The calculations covered 11 crystals of space group P-3m1 that contain nitrogen. They were done in UPET with PET-OMat-S. The table records the maximum zone-centre phonon frequency without LO shift, elastic constant C12 and elastic constant C11 for each.

```
crystal   max. phonon at Γ, no LO shift (cm⁻¹)  C12 (GPa)  C11 (GPa)
CaMg2N2                                    474         62        208
HfMoN2                                     509        114        411
ZrHf5N6                                    513        151        420
TiTaN2                                     517        135        436
RuMo5N6                                    534        211        474
Sc2HfN3                                    546        107        436
TaMo3N4                                    590        240        587
Zr2CrCN2                                   591        149        461
Hf2NbCN2                                   622        144        451
Sc5VN6                                     634         99        406
ZrWMo2N4                                   792        175        498
```

The highest elastic constant C12 belonged to TaMo3N4. It came to 240 GPa. The lowest belonged to CaMg2N2, at 62 GPa. We saw a tendency in the table. Where the elastic constant C12 was higher, the elastic constant C11 was mostly higher too. An exception appeared with ZrHf5N6. Its elastic constant C12 of 151 GPa exceeded the 144 GPa of Hf2NbCN2. Its elastic constant C11 of 420 GPa was nonetheless lower than that of Hf2NbCN2, which was 451 GPa. The 4 crystals that contain molybdenum had a mean elastic constant C12 of 185 GPa. The others averaged 121 GPa. Whether each crystal can be made was not settled by these calculations. Some are paper crystals only.